Comparing elastic constant C44, transverse speed of sound and elastic constant C12 across crystals of space group R-3m

The table lists 10 crystals of space group R-3m together with their elastic constant C44, transverse speed of sound and elastic constant C12. All values were calculated with MACE-MPA-0 in MACE.

```
crystal	C44 (GPa)	transverse speed of sound (km/s)	C12 (GPa)
Co2NiRh	93.0	3.339	142.79
Co3Pd	85.0	3.148	135.47
Ti2CO	100.7	4.814	128.85
Hf5B4C	141.6	2.955	106.70
Al4NiRu	37.8	3.005	82.48
GaAuO2	31.7	2.221	80.35
CdCN2	17.1	2.246	62.43
KCrS2	35.3	3.401	41.88
Sc2AsSe	63.7	3.227	34.94
MnCuS2	21.3	2.637	20.96
```

Most crystals with a higher elastic constant C12 also have a higher elastic constant C44. This is a tendency, not a strict rule. The tendency does not hold everywhere. Take GaAuO2 and Sc2AsSe. The elastic constant C12 of GaAuO2 is 80.35 GPa and that of Sc2AsSe is 34.94 GPa, so GaAuO2 has the higher elastic constant C12. Even so, the elastic constant C44 of GaAuO2 is lower than that of Sc2AsSe, 31.7 GPa compared with 63.7 GPa. For the elastic constant C12, the two ends of the range are Co2NiRh and MnCuS2. Co2NiRh sits at the top with 142.79 GPa, and MnCuS2 sits at the bottom with 20.96 GPa.